Computed longitudinal speed of sound and bulk modulus of crystals that contain scandium

For 10 crystals that contain scandium, the longitudinal speed of sound and bulk modulus given below were computed with VASP 6.6.1 at the PBEsol level.

| crystal | longitudinal speed of sound (km/s) | bulk modulus (GPa) |
|---|---|---|
| ScZr2B6 (R-3m) | 10.06 | 234.55 |
| Sc3AlN4 (Cmmm) | 10.04 | 219.66 |
| Sc5InN6 (P4/mmm) | 8.86 | 206.01 |
| YSc2InN4 (P4/mmm) | 7.87 | 188.26 |
| Sc5AlN6 (P31m) | 8.49 | 171.31 |
| La2LuScO6 (P-6m2) | 5.91 | 143.58 |
| ScGaBi2O6 (R-3) | 4.96 | 114.88 |
| Sc2Al3Ni (P-3m1) | 6.05 | 95.02 |
| YSc3Sb4 (Pm-3m) | 4.54 | 68.93 |
| ScCdSbS (R3m) | 3.56 | 44.95 |

The longitudinal speed of sound ranges from 3.56 km/s for ScCdSbS to 10.06 km/s for ScZr2B6. A higher bulk modulus is, for the most part, accompanied by a higher longitudinal speed of sound. A counterexample is given by YSc2InN4 and Sc5AlN6. With a bulk modulus of 188.26 GPa, YSc2InN4 exceeds Sc5AlN6 (171.31 GPa) in this respect, but its longitudinal speed of sound, 7.87 km/s, is lower than the 8.49 km/s found for Sc5AlN6.